**Table of band gaps for crystals of three elements**

The table lists the band gaps of 8 crystals of three elements, calculated with PBEsol in CP2K. These calculations use structures previously relaxed with PBE. The mean atomic mass column reflects the formula of each crystal, not a computed value.

| crystal | structure | mean atomic mass (u) | band gap (eV) |
|---|---|---|---|
| Si3Ge4Sn | P3m1 | 61.7 | 0.00 |
| MnCrTe2 | R3m | 90.5 | 0.00 |
| CsW2C6 | Fd-3m | 63.6 | 0.00 |
| HfSi2N4 | Cc | 41.5 | 1.79 |
| TiRuO3 | R3c | 39.4 | 0.38 |
| NaNbS3 | R3m | 42.4 | 0.40 |
| Ta3VO10 | Pm | 53.8 | 0.88 |
| Nb2GaC | P6_3/mmc | 66.9 | 0.00 |

The band gap and the mean atomic mass mostly move in opposite directions across the table. The trend fails for Ta3VO10 against TiRuO3: Ta3VO10 leads in band gap (0.88 eV against 0.38 eV), but its mean atomic mass is higher (53.8 u against 39.4 u).